Table of effective hole mass, minimum optical phonon frequency and effective electron mass for crystals that contain gallium

Calculated effective hole mass, minimum optical phonon frequency and effective electron mass of 12 crystals that contain gallium (PBEsol, VASP). The formula alone gives the mean atomic mass. It is not a calculated result.

<table>
<tr><th>crystal</th><th>structure</th><th>mean atomic mass (u)</th><th>hole mass (mₑ)</th><th>min. optical phonon at Γ (cm⁻¹)</th><th>electron mass (mₑ)</th></tr>
<tr><td>GaAlN2</td><td>Pmn2_1</td><td>31</td><td>0.6</td><td>156</td><td>0.254</td></tr>
<tr><td>Al2GaInN4</td><td>P-42m</td><td>37</td><td>0.5</td><td>153</td><td>0.207</td></tr>
<tr><td>Ga3AlN4</td><td>Amm2</td><td>37</td><td>0.4</td><td>136</td><td>0.196</td></tr>
<tr><td>ScAl2GaO6</td><td>P-3m1</td><td>26</td><td>0.9</td><td>114</td><td>0.426</td></tr>
<tr><td>YGaO3</td><td>Pnma</td><td>41</td><td>1.1</td><td>101</td><td>0.460</td></tr>
<tr><td>GaCuS2</td><td>I-42d</td><td>49</td><td>0.3</td><td>84</td><td>0.129</td></tr>
<tr><td>Y2ScGaN4</td><td>R3m</td><td>44</td><td>0.6</td><td>78</td><td>0.289</td></tr>
<tr><td>LuGaO3</td><td>P6_3/mmc</td><td>59</td><td>1.1</td><td>74</td><td>0.327</td></tr>
<tr><td>Sc2GaInO6</td><td>P-3m1</td><td>37</td><td>0.7</td><td>69</td><td>0.283</td></tr>
<tr><td>GaInCdO4</td><td>R3m</td><td>52</td><td>0.9</td><td>65</td><td>0.148</td></tr>
<tr><td>Ga4InAs2P3</td><td>Cm</td><td>64</td><td>0.1</td><td>54</td><td>0.062</td></tr>
<tr><td>AlGa4As5</td><td>R3m</td><td>68</td><td>0.1</td><td>43</td><td>0.039</td></tr>
</table>

At 156 cm⁻¹, the minimum optical phonon frequency of GaAlN2 is the highest minimum optical phonon frequency in the table. At 43 cm⁻¹, that of AlGa4As5 is the lowest minimum optical phonon frequency. As the mean atomic mass rises, the minimum optical phonon frequency mostly falls. Compared with Sc2GaInO6, GaCuS2 has the higher mean atomic mass (49 u against 37 u), yet its minimum optical phonon frequency of 84 cm⁻¹ is higher than the 69 cm⁻¹ of Sc2GaInO6. Likewise, Al2GaInN4 has a higher mean atomic mass than ScAl2GaO6 (37 u against 26 u), and its minimum optical phonon frequency (153 cm⁻¹) is nonetheless higher than that of ScAl2GaO6 (114 cm⁻¹). Averaged over the 4 crystals that contain nitrogen, the minimum optical phonon frequency is 131 cm⁻¹. Over the others it is 76 cm⁻¹.

Some of these crystals exist only on paper, and calculations of this kind do not show which can be made.